Calculated shear modulus and volume per atom of crystals of space group Pm

The following entries cover 10 crystals of space group Pm. Their shear modulus and volume per atom are calculated values, obtained with SevenNet-l3i5 in SevenNet 0.13.0. Mean atomic masses are derived from the formulae, not from the calculations.

| crystal | shear modulus (GPa) | mean atomic mass (u) | volume per atom (Å³) |
|---|---|---|---|
| YSc6GaN8 | 114.98 | 33.8 | 11.807 |
| Ge5SnN8 | 60.89 | 42.4 | 13.414 |
| NbSi5SnC5 | 53.25 | 34.3 | 13.371 |
| Co8CuAg2Ir | 50.15 | 78.6 | 12.667 |
| Zn6AlGa3O12 | 45.52 | 37.3 | 11.418 |
| CoCu4Ag | 41.12 | 70.2 | 12.765 |
| Si5Sn2Pb | 25.44 | 73.1 | 27.147 |
| La8SeS7O4 | 25.11 | 73.9 | 23.379 |
| Zn7HgSe7S | 19.92 | 77.7 | 24.099 |
| MgHg3O4 | 16.26 | 86.3 | 16.801 |

The shear modulus is highest for YSc6GaN8 and lowest for MgHg3O4, the two values being 114.98 GPa and 16.26 GPa. A higher shear modulus generally goes with a lower mean atomic mass in this table, with some exceptions. Compared with Si5Sn2Pb, Co8CuAg2Ir has the higher shear modulus (50.15 GPa against 25.44 GPa) and yet the higher mean atomic mass (78.6 u against 73.1 u).